# Lattice parameter c, band gap, maximum zone-centre phonon frequency without LO shift and transverse speed of sound across crystals of space group P-42m

For 15 crystals of space group P-42m, the lattice parameter c, band gap, maximum zone-centre phonon frequency without LO shift and transverse speed of sound given below were calculated at the PBEsol level using VASP. Band gaps calculated with PBEsol are usually smaller than measured values.

| crystal | c (Å) | band gap (eV) | max. phonon at Γ, no LO shift (cm⁻¹) | transverse speed of sound (km/s) |
|---|---|---|---|---|
| ScAlGa2N4 | 4.5156 | 2.5 | 692.54 | 4.0 |
| Al2GaInN4 | 4.5461 | 1.9 | 667.09 | 4.2 |
| YAl2GaN4 | 4.6785 | 1.8 | 694.01 | 3.6 |
| Al2GaInP4 | 5.5418 | 1.5 | 422.72 | 3.5 |
| AlGa2InP4 | 5.5718 | 1.4 | 420.09 | 3.4 |
| Zn4TeSe2S | 5.6829 | 1.0 | 276.75 | 2.3 |
| Zn4Te2SeS | 5.7686 | 0.9 | 269.73 | 2.2 |
| AlGaB2As4 | 5.3995 | 0.6 | 605.72 | 3.6 |
| Y2ScGaN4 | 4.8141 | 0.5 | 595.01 | 2.6 |
| Cd4Te2SeS | 6.2083 | 0.4 | 243.21 | 1.6 |
| Ga4SbAsP2 | 5.6704 | 0.2 | 330.61 | 3.0 |
| Si5Sn2Pb | 5.8694 | 0.0 | 421.19 | 2.8 |
| B4AsPN2 | 4.2054 | 0.0 | 964.38 | 6.9 |
| Hg4TeSe2S | 6.1600 | 0.0 | 229.56 | 1.3 |
| In4SbAsP2 | 6.1104 | 0.0 | 291.41 | 2.2 |

In general, the maximum zone-centre phonon frequency without LO shift is higher where the transverse speed of sound is higher, although the trend is not strict. AlGa2InP4 and Y2ScGaN4 run against this tendency. The transverse speed of sound of AlGa2InP4 is higher (3.4 km/s against 2.6 km/s), yet its maximum zone-centre phonon frequency without LO shift is lower (420.09 cm⁻¹ against 595.01 cm⁻¹). The comparison of Al2GaInN4 with YAl2GaN4 yields a further exception. Of the two, Al2GaInN4 has the higher transverse speed of sound, 4.2 km/s as opposed to 3.6 km/s. Its maximum zone-centre phonon frequency without LO shift, however, is lower: 667.09 cm⁻¹ for Al2GaInN4 against 694.01 cm⁻¹ for YAl2GaN4. Separating the table into the 4 crystals that contain selenium and the rest gives mean values of transverse speed of sound of 1.9 km/s and 3.6 km/s, respectively. The transverse speed of sound ranges from 1.3 km/s for Hg4TeSe2S to 6.9 km/s for B4AsPN2.